## Mean nearest-neighbour distance, minimum optical phonon frequency and maximum zone-centre phonon frequency without LO shift in crystals that contain gallium, calculated values

The mean nearest-neighbour distance, minimum optical phonon frequency and maximum zone-centre phonon frequency without LO shift of 12 crystals that contain gallium are given below. Each value is a calculated result. The calculations used MACE-MPA-0 in MACE 0.3.16.

| crystal | structure | mean nearest-neighbour distance (Å) | min. optical phonon at Γ (cm⁻¹) | max. phonon at Γ, no LO shift (cm⁻¹) |
|---|---|---|---|---|
| GaIn3S4 | Cmmm | 2.778 | -61.6 | 207.5 |
| NdGaGe | P-6m2 | 2.722 | -63.6 | 250.6 |
| GaIn3As4 | R3m | 2.611 | 36.1 | 233.3 |
| Ga3In4As5P2 | R3m | 2.543 | 26.6 | 321.4 |
| Ga5SbAs4 | Cm | 2.504 | 55.9 | 242.9 |
| AlGa2As2P | C2 | 2.416 | 82.6 | 390.1 |
| ScGaO3 | R3m | 2.049 | 60.7 | 660.0 |
| Sc3Zn2GaO8 | R-3m | 2.048 | 100.5 | 615.2 |
| Y2GaAsN4 | Pm | 2.018 | -39.9 | 559.3 |
| VGaC2 | R3m | 1.919 | 127.6 | 627.7 |
| Al3Ga2AsN6 | Cm | 1.911 | 80.8 | 728.1 |
| Li4AlGa3O8 | P-3m1 | 1.843 | -201.7 | 884.1 |

Crystals with a larger mean nearest-neighbour distance mostly have a lower maximum zone-centre phonon frequency without LO shift. This is a tendency, not a strict rule. An exception: ScGaO3 has a mean nearest-neighbour distance of 2.049 Å, above the 2.018 Å of Y2GaAsN4. Its maximum zone-centre phonon frequency without LO shift, 660.0 cm⁻¹, is higher than the 559.3 cm⁻¹ of Y2GaAsN4. The largest mean nearest-neighbour distance belongs to GaIn3S4, with 2.778 Å. The smallest belongs to Li4AlGa3O8, with 1.843 Å. In the phonon table, imaginary frequencies appear with a minus sign. Where one appears, the structure is not stable in this form.